Here we look at 12 crystals of the NiAs type. For each one, the table gives the lattice parameter c, density of states near the Fermi level and maximum zone-centre phonon frequency without LO shift as calculated with PBEsol using VASP.

| crystal | c (Å) | DOS within 0.2 eV of the Fermi level (states/eV per atom) | max. phonon at Γ, no LO shift (cm⁻¹) |
|---|---|---|---|
| NbS | 6.60 | 0.660 | 399 |
| CdSe | 6.58 | 0.059 | 157 |
| CrSb | 5.73 | 0.583 | 280 |
| IrSn | 5.59 | 0.390 | 177 |
| PtBi | 5.48 | 0.462 | 172 |
| PtPb | 5.47 | 0.487 | 169 |
| ZnPt | 5.45 | 0.272 | 191 |
| PtSn | 5.44 | 0.367 | 191 |
| AuHg | 5.42 | 0.242 | 170 |
| PtGe | 5.36 | 0.437 | 208 |
| CoS | 5.04 | 0.783 | 320 |
| CoAs | 4.95 | 0.616 | 332 |

Next, compare density of states near the Fermi level and maximum zone-centre phonon frequency without LO shift. In this table, a higher density of states near the Fermi level usually goes along with a higher maximum zone-centre phonon frequency without LO shift. Looking closely, PtPb and ZnPt do not fit the pattern. The density of states near the Fermi level is 0.487 states/eV per atom for PtPb and 0.272 states/eV per atom for ZnPt, while the maximum zone-centre phonon frequency without LO shift is 169 cm⁻¹ for PtPb and 191 cm⁻¹ for ZnPt, so the maximum zone-centre phonon frequency without LO shift of PtPb is lower. For a further exception, take PtBi and PtSn. You would expect PtBi, with the higher density of states near the Fermi level of 0.462 states/eV per atom against 0.367 states/eV per atom, to follow the trend. Its maximum zone-centre phonon frequency without LO shift, however, is lower: 172 cm⁻¹ for PtBi compared with 191 cm⁻¹ for PtSn. No steady trend appears in PtGe 0.437 states/eV per atom, PtSn 0.367 states/eV per atom, PtPb 0.487 states/eV per atom. Going down the group for the one element that changes, the density of states near the Fermi level goes up at some steps and down at others. Among these crystals, CoS has the highest density of states near the Fermi level (0.783 states/eV per atom). The lowest value, 0.059 states/eV per atom, is found for CdSe.